## Results for films that contain cadmium, mean nearest-neighbour distance, minimum direct gap and electron affinity

Below are 13 films that contain cadmium with their mean nearest-neighbour distance, minimum direct gap and electron affinity. The values were calculated with PBE, using the unnamed code.

| crystal | crystal structure | film | mean nearest-neighbour distance (Å) | minimum direct gap (eV) | electron affinity (eV) |
|---|---|---|---|---|---|
| MgZn3CdHgO6(10-10) | – | 10 Å, Hg at the surface | 1.97 | 1.2 | 4.8 |
| MgZn3Cd2O6(100) | C2 | 10.1 Å | 1.99 | 1.0 | 4.7 |
| MgCdO2(10-10) | R-3m | 5.4 Å | 2.00 | 0.5 | 3.8 |
| CdF2(111) | – | 10 Å, F at the surface | 2.37 | 3.4 | 5.2 |
| ZnCd3Se2S2(010) | Cm | 4.2 Å | 2.42 | 2.1 | 3.8 |
| Zn3Cd3TeSe3S2(10-10) | P31m | 12.6 Å | 2.45 | 1.5 | 4.2 |
| CdHgS2(11-20) | P3m1 | 8.4 Å | 2.51 | 1.3 | 4.6 |
| Mg2Cd2TeSe3(11-20) | P3m1 | 6.6 Å | 2.60 | 2.0 | 3.8 |
| Cd2TeSe(11-20) | R3m | 4.5 Å | 2.65 | 1.9 | 3.7 |
| Cd5Te4Se(11-20) | R3m | 4.6 Å | 2.73 | 1.9 | 3.6 |
| MgCdTe2(11-20) | R3m | 7.0 Å | 2.78 | 1.9 | 3.6 |
| Ca2Zn3CdSb4(10-11) | – | 14 Å, Cd at the surface | 2.79 | 0.5 | 3.5 |
| CdTe(10-10) | wurtzite | 12.1 Å | 2.81 | 1.2 | 4.1 |

Of the crystals in the table, CdF2(111) has the largest electron affinity, 5.2 eV, and Ca2Zn3CdSb4(10-11) the smallest electron affinity, 3.5 eV. On the whole, the electron affinity is smaller where the mean nearest-neighbour distance is larger. An exception is CdHgS2(11-20): its mean nearest-neighbour distance is larger than that of MgCdO2(10-10) (2.51 Å against 2.00 Å), yet its electron affinity is larger (4.6 eV against 3.8 eV). The 6 crystals that contain tellurium have a mean electron affinity of 3.8 eV. For the others the mean is 4.3 eV. MgZn3CdHgO6(10-10) and MgCdO2(10-10) have nearly the same mean nearest-neighbour distance (1.97 Å and 2.00 Å) but clearly different electron affinities (4.8 eV and 3.8 eV).